**Outward shift of the neighbours, defect formation energy and gap between filled and empty levels of point defects in crystals that contain oxygen**

We calculated outward shift of the neighbours, defect formation energy and gap between filled and empty levels for 13 point defects in crystals that contain oxygen with PBEsol, running VASP. The values follow.

```
crystal     crystal structure                                               defect  mean outward shift of neighbours (Å)  defect formation energy (eV)  gap between filled and empty levels (eV)
Mg2ZnO3                 P-3m1                  Mg-on-Zn antisite, cell of 24 atoms                                -0.022                         -2.92                                       3.3
ZrHf2TiO8                  Pm    Ti-on-Hf antisite (site 2 of 2), cell of 24 atoms                                -0.042                          1.64                                       2.9
MgAlGaO4                  R3m           O vacancy (next to 3 Ga), cell of 27 atoms                                -0.168                          3.51                                       2.2
MgZnO2                   P3m1  O vacancy (next to 1 Mg and 3 Zn), cell of 35 atoms                                -0.130                          4.34                                       2.0
Ba4Nb2O9               P6_3/m           Ba vacancy (site 3 of 3), cell of 29 atoms                                -0.066                          8.73                                       0.1
Sr2HfSnO6                I4/m                         Sr vacancy, cell of 29 atoms                                 0.137                          9.22                                       0.0
MgZn4O5                   I-4                  Mg-on-Zn antisite, cell of 30 atoms                                -0.009                         -2.42                                       1.3
K2TaNbO6               P4/mmm                  Nb-on-Ta antisite, cell of 40 atoms                                -0.002                          0.61                                       1.6
LiTa2AgO6                  R3           Ta vacancy (site 2 of 2), cell of 39 atoms                                 0.131                         13.17                                       0.0
Al3InO6                    Cm    In-on-Al antisite (site 2 of 3), cell of 30 atoms                                 0.198                          3.82                                       2.8
HfTiO4                 Pmc2_1                  Ti-on-Hf antisite, cell of 24 atoms                                -0.105                          1.01                                       2.7
Ti2SnPb3O9                 Pm            O vacancy (site 5 of 9), cell of 29 atoms                                 0.125                          4.95                                       0.7
TiSnPb2O6                Amm2            O vacancy (site 2 of 5), cell of 29 atoms                                -0.236                          3.14                                       2.0
```

Of all entries, the Ta vacancy in LiTa2AgO6 has the highest defect formation energy (13.17 eV) and the Mg-on-Zn antisite in Mg2ZnO3 the lowest (-2.92 eV). Where the gap between filled and empty levels is larger, the defect formation energy is mostly lower. An exception is the In-on-Al antisite in Al3InO6. Its gap between filled and empty levels, 2.8 eV, is larger than that of the Mg-on-Zn antisite in MgZn4O5, 1.3 eV, but its defect formation energy, 3.82 eV, is higher than the -2.42 eV of the Mg-on-Zn antisite in MgZn4O5. The O vacancy in MgAlGaO4 and the Nb-on-Ta antisite in K2TaNbO6 are also an exception: the O vacancy in MgAlGaO4 has the larger gap between filled and empty levels (2.2 eV against 1.6 eV), yet its defect formation energy is higher (3.51 eV against 0.61 eV). Mean defect formation energy: -0.33 eV for the 3 crystals that contain zinc, 4.98 eV for the others.

Energies are given for neutral defects, with the pure elements as the source and sink of atoms.